Calculations with LDA in VASP yield the effective electron mass and density for 14 crystals that contain bromine. These values make up the table.

| crystal | structure | electron mass (mₑ) | density (g/cm³) |
|---|---|---|---|
| Tl2IBr | P4/mmm | 0.28 | 7.1 |
| MgSn2I3Br3 | P-31m | 0.29 | 5.0 |
| Sb2IBrO2 | P4mm | 0.33 | 6.5 |
| K4IBrCl2 | P2/c | 0.37 | 2.8 |
| K4IBrCl2 | P2/m | 0.37 | 2.8 |
| CsCdI2Br | C2 | 0.37 | 5.4 |
| Rb2TeBr3Cl3 | Fmm2 | 0.37 | 4.1 |
| K2BrCl | R-3m | 0.38 | 2.7 |
| CsCdI2Br | Fmmm | 0.39 | 5.4 |
| Cs4BrCl3 | Pmmm | 0.50 | 4.6 |
| Cs2In2Br3F3 | R3m | 0.60 | 5.1 |
| Ba2CuBrO2 | R-3m | 0.93 | 5.0 |
| La2I3Br3 | Amm2 | 1.01 | 5.8 |
| Cs2Nb2I3Br3 | Amm2 | 1.48 | 5.5 |

No clear trend links the effective electron mass to the density here. Similar densities need not mean similar effective electron masses. For CsCdI2Br (Fmmm) and Cs2Nb2I3Br3 the density is 5.4 g/cm³ and 5.5 g/cm³, while the effective electron mass is 0.39 mₑ and 1.48 mₑ. Among these crystals, Cs2Nb2I3Br3 reaches the largest effective electron mass. The crystal with the smallest effective electron mass is Tl2IBr.